The table lists the electron affinity, layer spacing and minimum direct gap of 16 sheets that contain selenium. The values were calculated with rVV10 in the unnamed plane-wave code.

```
crystal                      form  electron affinity (eV)  layer spacing (Å)  minimum direct gap (eV)
PbAs2Te2Se2              2 layers                     4.7            13.4575                     0.48
BiSbTeSe2    parallel, Se over Se                     5.0            10.8557                     0.75
HfIn2Se3                 2 layers                     3.8            10.6826                     0.40
Sc2TeSe2                 2 layers                     4.7             9.6520                     1.35
InSe                     3 layers                     5.1             8.4573                     0.60
GaSe                     2 layers                     4.5             8.0267                     1.15
MoTeSe                   3 layers                     4.1             7.0076                     1.04
Mo5Te2Se8                2 layers                     4.0             6.7209                     1.25
GaAsP2Se6                2 layers                     4.5             6.6677                     0.97
MoSe2                    3 layers                     4.2             6.5736                     1.34
HfSe2                    4 layers                     5.2             6.3292                     1.40
SnSe                     2 layers                     3.7             5.9284                     0.98
GeSe                     3 layers                     3.8             5.6336                     1.01
PtSnSe4                  4 layers                     5.1             5.6187                     0.70
PtGeSe2S2                2 layers                     5.0             5.5800                     1.10
BiSe2                    2 layers                     4.2             4.9680                     1.05
```

These crystals show no clear trend in the layer spacing with the electron affinity. The table holds 3 crystals that contain molybdenum. The mean electron affinity is 4.1 eV for these and 4.6 eV for the rest. The smallest electron affinity is found for SnSe, with 3.7 eV. The largest is found for HfSe2, with 5.2 eV.